The table below lists the minimum direct gap, volume per atom and effective hole mass of 15 crystals that contain iodine, all calculated with PBE in GPAW.

```
crystal	structure	minimum direct gap (eV)	volume per atom (Å³)	hole mass (mₑ)
Cs2SnPbI6	P4/mmm	0.84	51.32	0.1
K2Au2I3Cl3	Fmm2	0.53	38.02	0.2
K2Au2I3Br3	Fmm2	0.55	40.21	0.2
CuAuI2	P3m1	0.30	31.80	0.2
CsGeI2Br	Pmmm	1.88	40.62	0.4
Mn2BiI	P-6m2	0.48	26.67	0.4
Ag4I3Cl	Pm-3m	2.08	27.69	0.4
AgI	zinc blende	1.34	36.64	0.4
CuAgHgI4	P222	0.65	37.95	0.6
TlI	CsCl type	2.05	39.15	0.6
NaI	CsCl type	2.83	33.59	0.8
SrICl	half-Heusler	4.29	36.87	0.9
Cs2LiLaI6	Fm-3m	3.01	46.84	1.1
PbBIF4	F-43m	2.81	17.87	1.5
CsSnPbI5	Fmmm	1.76	44.50	1.9
```

Of all the crystals in the table, SrICl has the largest minimum direct gap, 4.29 eV, and CuAuI2 the smallest, 0.30 eV. As a broad tendency, the crystals with the larger minimum direct gap are also those with the larger effective hole mass, but the tendency admits exceptions. One departure from the rule is found in Cs2SnPbI6, whose minimum direct gap of 0.84 eV is larger than the 0.48 eV of Mn2BiI, while its effective hole mass of 0.1 mₑ is smaller than the 0.4 mₑ of Mn2BiI. The comparison of NaI with CsSnPbI5 likewise runs against the trend. The minimum direct gap of NaI is larger (2.83 eV versus 1.76 eV), but its effective hole mass of 0.8 mₑ is smaller than the 1.9 mₑ of CsSnPbI5.